**Point defects in crystals that contain aluminium: maximum atomic spin moment and maximum gap near the Fermi level**

Values of maximum atomic spin moment and maximum gap near the Fermi level are given for 9 point defects in crystals that contain aluminium. All were calculated with PBE in CP2K. Lattice parameters and atomic positions come from an earlier relaxation with r2SCAN.

\begin{tabular}{lrrrr}
\hline
crystal & crystal structure & defect & max. spin moment of an atom (μB) & max. gap near the Fermi level (eV) \\
\hline
Al2SiO5 & Pnma & Cr-doped, cell of 32 atoms & 1.909 & 1.4 \\
AlBO3 & R-3c & Sn-doped, cell of 40 atoms & 0.805 & 2.9 \\
LaAlO3 & I4/mcm & Al vacancy, cell of 39 atoms & 0.260 & 3.4 \\
GaAlP2 & R3m & Al-on-P antisite (next to 3 Ga and 1 P), cell of 28 atoms & 0.004 & 0.2 \\
Al3As2P & I-4m2 & Al-on-As antisite, cell of 30 atoms & 0.703 & 0.5 \\
ScAl2BiO6 & R3 & Sn-doped, cell of 40 atoms & 0.593 & 1.3 \\
Al5As2P3 & R3m & Ti-doped, cell of 30 atoms & 1.002 & 1.0 \\
TaAlO4 & Cmmm & Si-doped, cell of 24 atoms & 0.469 & 1.1 \\
AlBN2 & R3m & N vacancy (site 1 of 4), cell of 31 atoms & 0.405 & 1.8 \\
\hline
\end{tabular}

Sorting the entries by maximum atomic spin moment does not bring the maximum gap near the Fermi level into any clear order. Across the table, the maximum atomic spin moment ranges from 0.004 μB for the Al-on-P antisite in GaAlP2 to 1.909 μB for Cr-doped Al2SiO5.